## Films with (010) faces and their calculated density of states near the Fermi level and work function

The table below lists the density of states near the Fermi level and work function of 14 films with (010) faces, calculated with r2SCAN in GPAW. Structural relaxation had been carried out beforehand with PBE, and the resulting structures were used without further change.

| crystal | crystal structure | film | DOS within 0.2 eV of the Fermi level (states/eV per atom) | work function (eV) |
|---|---|---|---|---|
| Hf4CN3(010) | C2/m | 8.1 Å | 0.486 | 3.37 |
| ZrNbZn2(010) | Amm2 | 7.9 Å | 1.008 | 3.48 |
| HfNbC2(010) | Pmmn | 9.1 Å | 0.216 | 3.66 |
| CoCuSi2(010) | – | 12 Å, Cu at the surface | 0.467 | 3.97 |
| WMoSi4(010) | P2_1/m | 9.1 Å | 0.419 | 4.26 |
| WMoC(010) | Pna2_1 | 9.1 Å | 0.548 | 4.27 |
| Ni2SiGe(010) | Pmc2_1 | 17.3 Å | 0.418 | 4.38 |
| WMo(010) | Cmmm | 4.5 Å | 0.855 | 4.52 |
| SiGeC(010) | C2/m | 5.1 Å | 0.396 | 4.61 |
| TiGe2(010) | Fddd | 10.8 Å | 0.466 | 4.65 |
| TaVP2(010) | Imm2 | 9.9 Å | 0.540 | 4.85 |
| TaW(010) | Cmmm | 11.5 Å | 0.779 | 4.87 |
| PtSi(010) | – | 7 Å, Pt at the surface | 0.354 | 4.94 |
| Cu2Pt(010) | Immm | 9.2 Å | 0.501 | 4.98 |

The work function does not appear to follow the density of states near the Fermi level in any consistent way across this set of crystals.